# Minimum direct gaps in crystals that contain hydrogen

The minimum direct gaps shown here were calculated for 8 crystals that contain hydrogen with VASP at the r2SCAN+rVV10 level. The geometries come from a prior relaxation with rev-vdW-DF2. The mean atomic mass is not a calculated result. It follows from the chemical formula.

| crystal | structure | minimum direct gap (eV) | mean atomic mass (u) |
|---|---|---|---|
| BeCdH2F2 | Cmmm | 3.72 | 26.91 |
| CuBiHN | R3m | 0.47 | 71.89 |
| MgAl2H8 | P-3m1 | 5.43 | 7.85 |
| MgB2H8 | P-3m1 | 5.28 | 4.91 |
| AgBiHN | R3m | 1.34 | 82.97 |
| MgIn2H8 | P-3m1 | 4.02 | 23.82 |
| MgGa2H8 | P-3m1 | 4.62 | 15.62 |
| NaBiHN | R3m | 2.16 | 61.75 |

The largest minimum direct gap belongs to MgAl2H8 with 5.43 eV, the smallest minimum direct gap to CuBiHN with 0.47 eV. In general, the minimum direct gap decreases as the mean atomic mass increases, though not in every case.

Compare MgAl2H8 and MgB2H8. With 7.85 u, the mean atomic mass of MgAl2H8 is higher than the 4.91 u of MgB2H8, yet its minimum direct gap, 5.43 eV, is larger than 5.28 eV. A mean minimum direct gap of 1.32 eV holds for the 3 crystals that contain bismuth. The rest average 4.61 eV.